Listed here are the elastic constant C33, transverse speed of sound and volume per atom of 15 crystals that contain calcium, as obtained from PBEsol calculations run in the unnamed code.

| crystal | structure | C33 (GPa) | transverse speed of sound (km/s) | volume per atom (Å³) |
|---|---|---|---|---|
| CaGaInTe4 | I-4 | 20.1 | 1.396 | 32.0 |
| Ca3La3Cd2 | R-3m | 50.0 | 1.438 | 31.3 |
| CaMg2Bi2 | P-3m1 | 62.2 | 2.046 | 29.5 |
| SrCaTe2 | P4/mmm | 90.2 | 2.223 | 33.7 |
| Ca4Bi2O | I4/mmm | 86.4 | 2.401 | 25.8 |
| BaCa3Sb2O | I4mm | 47.8 | 2.422 | 27.5 |
| Ba2CaWO6 | I4/m | 239.0 | 2.538 | 14.5 |
| CaLi2 | P6_3/mmc | 30.5 | 2.765 | 27.1 |
| SrCaTa2O6 | P4/mmm | 420.9 | 3.051 | 12.8 |
| Ca3HgO4 | P4/mmm | 207.0 | 3.234 | 13.7 |
| SrCaSn2O6 | P4/mmm | 316.0 | 3.909 | 13.2 |
| Ca2Ti2O5 | P4/mmm | 189.8 | 4.251 | 11.9 |
| Ca3MnO4 | P4/mmm | 235.6 | 4.447 | 12.8 |
| CaMg2N2 | P-3m1 | 173.1 | 5.089 | 13.0 |
| CaZrAl2O6 | P4/mmm | 384.9 | 5.402 | 9.7 |

As a rule, the transverse speed of sound is lower where the volume per atom is larger, though the rule is not strict. The tendency does not hold for SrCaTe2 and Ca3La3Cd2. With 33.7 Å³ against 31.3 Å³, SrCaTe2 has the larger volume per atom, but with 2.223 km/s against 1.438 km/s, its transverse speed of sound is higher. No crystal in the table exceeds the volume per atom of SrCaTe2, which is 33.7 Å³, and none falls below that of CaZrAl2O6, which is 9.7 Å³. If we separate the 9 crystals that contain oxygen from the rest, their mean volume per atom is 15.8 Å³, against 27.8 Å³ for the rest. Two crystals of nearly equal volume per atom, SrCaTa2O6 at 12.8 Å³ and CaMg2N2 at 13.0 Å³, have a clearly different transverse speed of sound, namely 3.051 km/s and 5.089 km/s.

These calculations say nothing about whether all of the crystals can be made, and several of them exist only on paper.